### Calculated change in volume per atom, distance to the site's neighbours and density of states near the Fermi level of point defects in crystals that contain titanium

The table lists the change in volume per atom, distance to the site's neighbours and density of states near the Fermi level of 9 point defects in crystals that contain titanium, calculated with r2SCAN+D3(BJ)-ATM in the unnamed code.

| crystal | crystal structure | defect | change in volume (%) | mean distance to neighbours (Å) | DOS within 0.4 eV of the Fermi level (states/eV per atom) |
|---|---|---|---|---|---|
| Ti2Pd | I4/mmm | 5.56% Pt | 0.0 | 2.72 | 0.68 |
| TiAu2 | I4/mmm | Zn-doped, cell of 27 atoms | -0.4 | 2.80 | 0.52 |
| Ti3IrSi4 | Pm | 6.25% Bi | 4.0 | 2.88 | 0.52 |
| TiNbW2Se4S4 | P-6m2 | 6.25% Sb | 0.5 | 2.78 | 0.45 |
| HfTi4N5 | R-3m | 5% S | 2.6 | 2.38 | 0.38 |
| TiAl3 | I4/mmm | 25% V | -1.8 | 2.75 | 0.37 |
| ScTi3N4 | R-3m | 16.7% Nb | 1.6 | 2.20 | 0.35 |
| Ti5C2N3 | C2/m | O-doped, cell of 30 atoms | -0.2 | 2.20 | 0.33 |
| TiB2 | P6/mmm | Sc-doped, cell of 24 atoms | 2.0 | 2.41 | 0.12 |

The 3 crystals that contain nitrogen had a mean distance to the site's neighbours of 2.26 Å, compared with 2.72 Å for the remainder. Crystals with a larger distance to the site's neighbours generally had a higher density of states near the Fermi level, although the trend was not strict. For TiNbW2Se4S4 with 6.25% Sb and Ti2Pd with 5.56% Pt, the relation was reversed: TiNbW2Se4S4 with 6.25% Sb had the larger distance to the site's neighbours (2.78 Å, compared with 2.72 Å), yet its density of states near the Fermi level (0.45 states/eV per atom) was lower than that of Ti2Pd with 5.56% Pt (0.68 states/eV per atom).